**Table of elastic constant C44, elastic constant C11, Poisson's ratio and transverse speed of sound for crystals that contain oxygen**

The table lists the elastic constant C44, elastic constant C11, Poisson's ratio and transverse speed of sound of 20 crystals that contain oxygen, calculated with SevenNet-l3i5 in SevenNet.

| crystal | C44 (GPa) | C11 (GPa) | Poisson's ratio | transverse speed of sound (km/s) |
|---|---|---|---|---|
| ZrNbO4 (R-3m) | 104.6 | 330.1 | 0.3728 | 3.3 |
| ScGaO3 (P6_3cm) | 104.0 | 254.5 | 0.3083 | 4.0 |
| Sr2TaAlO6 (P4/mcc) | 103.4 | 290.4 | 0.2616 | 3.8 |
| Ba2HfTiO6 (Fm-3m) | 97.3 | 282.6 | 0.2511 | 3.7 |
| AlFe3O6 (R3) | 85.2 | 248.0 | 0.2099 | 4.3 |
| Lu2AlGaO6 (R3) | 75.4 | 297.4 | 0.3263 | 3.0 |
| Cd2Ru2O7 (Fd-3m) | 71.2 | 246.2 | 0.3353 | 3.1 |
| Li2PbTeO6 (R3) | 64.9 | 173.5 | 0.2445 | 3.1 |
| Mg4Cd3O7 (R-3m) | 59.3 | 228.6 | 0.3071 | 3.4 |
| Mn2ZnCdO4 (P4/mmm) | 53.3 | 199.6 | 0.3653 | 2.7 |
| Sc4S3O3 (R32) | 43.6 | 162.4 | 0.3370 | 3.3 |
| GaCoO3 (cubic perovskite) | 41.2 | 228.8 | 0.4225 | 2.4 |
| ScHfTiCuO6 (R3) | 40.6 | 259.5 | 0.3387 | 2.9 |
| ZrNbPb2O6 (P4/mmm) | 40.5 | 226.4 | 0.3311 | 2.7 |
| Mg2Hf3O8 (P6_3mc) | 36.2 | 294.6 | 0.2998 | 2.8 |
| ZnO (P6_3mc) | 34.5 | 190.9 | 0.3666 | 2.7 |
| SrTiO3 (R3m) | 25.0 | 248.6 | 0.3455 | 2.9 |
| Sr2CdSi2O7 (P-42_1m) | 22.4 | 121.4 | 0.3259 | 2.6 |
| AlInCd3O6 (R3m) | 19.7 | 154.3 | 0.3991 | 2.1 |
| Ti2SnPb3O9 (P4mm) | 4.3 | 169.7 | 0.3629 | 1.6 |

ZrNbO4 has the highest elastic constant C44 in the table, 104.6 GPa, and Ti2SnPb3O9 the lowest elastic constant C44, 4.3 GPa. Transverse speed of sound and elastic constant C44 mostly rise together: a higher transverse speed of sound usually means a higher elastic constant C44. Not all crystals follow this. SrTiO3 has a higher transverse speed of sound than GaCoO3 (2.9 km/s against 2.4 km/s) but a lower elastic constant C44 (25.0 GPa against 41.2 GPa).